# Table of work function and density of states near the Fermi level for films with (110) faces

Each of the 6 films with (110) faces in the table was calculated with MS2 in GPAW, and the columns give the resulting work function and density of states near the Fermi level. A prior relaxation with LDA provided the crystal structures for these calculations.

\begin{tabular}{lrrrr}
\hline
crystal & crystal structure & film & work function (eV) & DOS within 0.2 eV of the Fermi level (states/eV per atom) \\
\hline
HfC(110) & rock salt & 9.7 Å & 3.5 & 0.29 \\
NbAs2(110) & C2/m & 9.3 Å & 4.9 & 0.40 \\
TaNbWC3(110) & I4mm & 8.8 Å & 3.7 & 0.46 \\
NbAlRu2(110) & P4/mmm & 8.7 Å & 4.6 & 0.47 \\
SrMgScCd(110) & – & 8 Å, Sr at the surface & 3.2 & 1.10 \\
Hf2Ta3(110) & C2/m & 8.8 Å & 4.1 & 1.31 \\
\hline
\end{tabular}

- Of all entries, NbAs2(110) has the largest work function, 4.9 eV, and SrMgScCd(110) the smallest, 3.2 eV.
- No clear tendency links the density of states near the Fermi level of these crystals to their work function.
- For the 3 crystals that contain niobium, the mean work function comes to 4.4 eV. The remaining crystals average 3.6 eV.